We calculated the maximum atomic spin moment and gap between filled and empty levels of 16 point defects in crystals that contain nitrogen. The method was PBEsol, and the program was CP2K.

```
crystal       crystal structure                                     defect  max. spin moment of an atom (μB)  gap between filled and empty levels (eV)
Si3N4                     I-43d                 Al-doped, cell of 28 atoms                             0.099                                      0.00
Li2MnN2                   P-3m1                  O-doped, cell of 45 atoms                             2.817                                      0.00
Zr3SiGe2N8                 Imm2                 Nb-doped, cell of 28 atoms                             0.478                                      0.00
AgCSN                      C2/c                 Sb-doped, cell of 32 atoms                             0.513                                      0.09
LiNO3                      R-3c                 Mn-doped, cell of 40 atoms                             4.589                                      0.13
TaNbAl2N4O2                  P1  N vacancy (site 1 of 4), cell of 29 atoms                             0.443                                      0.18
Si2N2O                   Cmc2_1                                     25% Sb                             0.935                                      0.20
Sr2IN                      R-3m                  C-doped, cell of 28 atoms                             0.779                                      0.23
Hf3Si3N8                     R3                 In-doped, cell of 28 atoms                             0.525                                      0.23
Na3Ca2LiI2N2               Fmmm                 Sb-doped, cell of 30 atoms                             0.480                                      0.24
BaCSNCl                  P2_1/m          C-on-N antisite, cell of 30 atoms                             0.380                                      0.32
LiH2N                       I-4                N vacancy, cell of 31 atoms                             0.226                                      0.49
ZrHfN2Cl2                     –          In-doped, sheet, cell of 24 atoms                             0.655                                      0.54
AlGa2N3                   I-4m2               Ga vacancy, cell of 29 atoms                             0.708                                      0.55
Hf5GeN8                      Pm                                    12.5% C                             0.901                                      0.80
AgBC4N4                   P-43m                 Al-doped, cell of 40 atoms                             0.896                                      0.99
```

Knowing the maximum atomic spin moment of a crystal in this table does not help predict its gap between filled and empty levels. The mean gap between filled and empty levels is 0.11 eV for the 4 crystals that contain silicon. It is 0.38 eV for all other crystals listed.